# Table of bulk modulus, mean nearest-neighbour distance and density: crystals of space group Fd-3m

The table gives bulk modulus, mean nearest-neighbour distance and density for 13 crystals of space group Fd-3m, calculated with r2SCAN in VASP 6.6.1. Mean atomic mass needs no calculation and is derived from the formula.

| crystal | bulk modulus (GPa) | mean nearest-neighbour distance (Å) | density (g/cm³) | mean atomic mass (u) |
|---|---|---|---|---|
| SnTe2 | 24.3 | 2.9677 | 6.1 | 125 |
| Nb | 178.0 | 2.8624 | 8.3 | 93 |
| TaW | 259.5 | 2.7957 | 18.0 | 182 |
| NbW | 245.8 | 2.7928 | 13.7 | 138 |
| VW | 257.8 | 2.6684 | 13.3 | 117 |
| SnS2 | 45.5 | 2.5774 | 4.3 | 61 |
| ZrS2 | 44.5 | 2.5712 | 3.6 | 52 |
| HfS2 | 49.4 | 2.5427 | 5.9 | 81 |
| TiS2 | 53.7 | 2.4273 | 3.2 | 37 |
| WS2 | 84.3 | 2.4204 | 7.8 | 83 |
| Co | 199.6 | 2.4161 | 8.7 | 59 |
| MoO2 | 95.5 | 2.0425 | 6.2 | 43 |
| MnO2 | 116.1 | 1.9050 | 4.4 | 29 |

Of all entries, SnTe2 has the largest mean nearest-neighbour distance (2.9677 Å) and MnO2 the smallest (1.9050 Å). Where the mean nearest-neighbour distance is larger, the mean atomic mass is mostly higher too. ZrS2 and WS2 go against this tendency. The mean nearest-neighbour distance of ZrS2 is 2.5712 Å and that of WS2 is 2.4204 Å, but the mean atomic mass of ZrS2, 52 u, is lower than that of WS2, 83 u. In the series TiS2 2.4273 Å, ZrS2 2.5712 Å, HfS2 2.5427 Å, one element moves down its group, and the mean nearest-neighbour distance does not change in one direction.